For each of 7 crystals of three elements, the table gives the longitudinal speed of sound, Poisson's ratio and shear modulus, computed with PBEsol using the unnamed code.

| crystal | structure | longitudinal speed of sound (km/s) | Poisson's ratio | shear modulus (GPa) |
|---|---|---|---|---|
| CaPbCl4 | R-3m | 3.814 | 0.363 | 12.99 |
| Ag2GeTe3 | Cmc2_1 | 3.301 | 0.362 | 14.45 |
| ThLaAg4 | P6/mmm | 3.367 | 0.333 | 27.87 |
| NbRuMo2 | F-43m | 6.207 | 0.331 | 101.59 |
| MgGa2Se4 | I-4 | 3.659 | 0.272 | 19.11 |
| Zr3HfN4 | I4/mmm | 7.375 | 0.253 | 162.34 |
| Ta2NbC3 | I4/mmm | 7.263 | 0.214 | 237.83 |

As a loose trend, the Poisson's ratio is lower in those crystals whose shear modulus is higher. One pair that breaks the pattern is ThLaAg4 and MgGa2Se4. Although ThLaAg4 has a higher shear modulus (27.87 GPa, compared with 19.11 GPa for MgGa2Se4), its Poisson's ratio is higher (0.333, compared with 0.272). No crystal in the table has a Poisson's ratio above that of CaPbCl4, which comes to 0.363, and none falls below that of Ta2NbC3, at 0.214.